This table holds 7 crystals that contain sodium. The minimum direct gap and formation energy shown for each were calculated with PBE+D3 in CP2K.

```
crystal       structure  minimum direct gap (eV)  formation energy (eV/atom)
NaLaS2         I4_1/amd                    2.300                     -2.0164
Na2O       antifluorite                    2.033                     -1.2869
KNaAgI3            Pmm2                    2.254                     -1.1874
NaAgCl2            R-3m                    2.544                     -1.2499
Na5PH2           P4/mmm                    0.484                     -0.1410
K2NaAlAs2          Ibam                    1.470                     -0.6281
NaCl          rock salt                    4.989                     -1.9933
```

In most cases, the crystals whose formation energy is higher are those whose minimum direct gap is smaller. Compare KNaAgI3 with Na2O: with formation energy values of -1.1874 eV/atom and -1.2869 eV/atom, the formation energy of KNaAgI3 is higher. Its minimum direct gap, however, is larger, at 2.254 eV against 2.033 eV.